# Films with (11-20) faces: calculated surface energy, band gap and mean nearest-neighbour distance

The values of surface energy, band gap and mean nearest-neighbour distance below were calculated, not measured. They cover 18 films with (11-20) faces and were obtained with PBEsol in GPAW 26.7.0.

```json
[
  {"crystal": "RbKCl2(11-20)", "crystal structure": "R-3m", "film": "9.0 Å", "surface energy (J/m²)": 0.25, "band gap (eV)": 4.37, "mean nearest-neighbour distance (Å)": 3.065},
  {"crystal": "Sn2TeS(11-20)", "crystal structure": "R-3m", "film": "8.5 Å", "surface energy (J/m²)": 0.29, "band gap (eV)": 0.62, "mean nearest-neighbour distance (Å)": 2.719},
  {"crystal": "BaSi2(11-20)", "crystal structure": "P6/mmm", "film": "4.1 Å", "surface energy (J/m²)": 0.67, "band gap (eV)": 0.00, "mean nearest-neighbour distance (Å)": 2.686},
  {"crystal": "LiInTe2(11-20)", "crystal structure": "P3m1", "film": "4.5 Å", "surface energy (J/m²)": 0.23, "band gap (eV)": 2.13, "mean nearest-neighbour distance (Å)": 2.678},
  {"crystal": "AlGa3Sb4(11-20)", "crystal structure": "P3m1", "film": "8.6 Å", "surface energy (J/m²)": 0.50, "band gap (eV)": 0.92, "mean nearest-neighbour distance (Å)": 2.628},
  {"crystal": "SrSi2(11-20)", "crystal structure": "R-3m", "film": "9.7 Å", "surface energy (J/m²)": 0.97, "band gap (eV)": 0.00, "mean nearest-neighbour distance (Å)": 2.607},
  {"crystal": "LiGaTe2(11-20)", "crystal structure": "R3m", "film": "8.7 Å", "surface energy (J/m²)": 0.20, "band gap (eV)": 1.05, "mean nearest-neighbour distance (Å)": 2.573},
  {"crystal": "NaCrSe2(11-20)", "crystal structure": "R-3m", "film": "3.7 Å", "surface energy (J/m²)": 0.52, "band gap (eV)": 0.00, "mean nearest-neighbour distance (Å)": 2.519},
  {"crystal": "MnCoGe(11-20)", "crystal structure": "P6_3/mmc", "film": "4.0 Å", "surface energy (J/m²)": 1.89, "band gap (eV)": 0.00, "mean nearest-neighbour distance (Å)": 2.447},
  {"crystal": "Li2AlCuAs2(11-20)", "crystal structure": "R3m", "film": "8.3 Å", "surface energy (J/m²)": 0.55, "band gap (eV)": 0.47, "mean nearest-neighbour distance (Å)": 2.438},
  {"crystal": "ScAgS2(11-20)", "crystal structure": "R3m", "film": "7.4 Å", "surface energy (J/m²)": 0.58, "band gap (eV)": 1.62, "mean nearest-neighbour distance (Å)": 2.430},
  {"crystal": "Li4PCl(11-20)", "crystal structure": "R-3m", "film": "6.3 Å", "surface energy (J/m²)": 0.45, "band gap (eV)": 1.20, "mean nearest-neighbour distance (Å)": 2.396},
  {"crystal": "Al3AsP2(11-20)", "crystal structure": "P3m1", "film": "5.9 Å", "surface energy (J/m²)": 0.97, "band gap (eV)": 0.28, "mean nearest-neighbour distance (Å)": 2.363},
  {"crystal": "Li2S(11-20)", "crystal structure": "P6_3/mmc", "film": "9.7 Å", "surface energy (J/m²)": 0.51, "band gap (eV)": 3.15, "mean nearest-neighbour distance (Å)": 2.311},
  {"crystal": "MgZn2CdS4(11-20)", "crystal structure": "P3m1", "film": "3.9 Å", "surface energy (J/m²)": 0.41, "band gap (eV)": 2.89, "mean nearest-neighbour distance (Å)": 2.284},
  {"crystal": "AlB2Sb2As(11-20)", "crystal structure": "P3m1", "film": "5.7 Å", "surface energy (J/m²)": 1.03, "band gap (eV)": 0.00, "mean nearest-neighbour distance (Å)": 2.205},
  {"crystal": "TiSiC2(11-20)", "crystal structure": "P6_3mc", "film": "4.8 Å", "surface energy (J/m²)": 2.30, "band gap (eV)": 0.16, "mean nearest-neighbour distance (Å)": 1.876},
  {"crystal": "WO3(11-20)", "crystal structure": "P6/mmm", "film": "4.9 Å", "surface energy (J/m²)": 1.99, "band gap (eV)": 0.00, "mean nearest-neighbour distance (Å)": 1.811}
]
```

The surface energy ranges from 0.20 J/m² for LiGaTe2(11-20) to 2.30 J/m² for TiSiC2(11-20). Sorting by the surface energy roughly sorts the crystals by the band gap in reverse.

One exception involves Li2S(11-20) and LiGaTe2(11-20). Of the two, Li2S(11-20) has the higher surface energy, 0.51 J/m² to 0.20 J/m². Its band gap, at 3.15 eV, is larger than the 1.05 eV of LiGaTe2(11-20). The mean surface energy is 0.24 J/m² among the 3 crystals that contain tellurium. It is 0.91 J/m² among the others.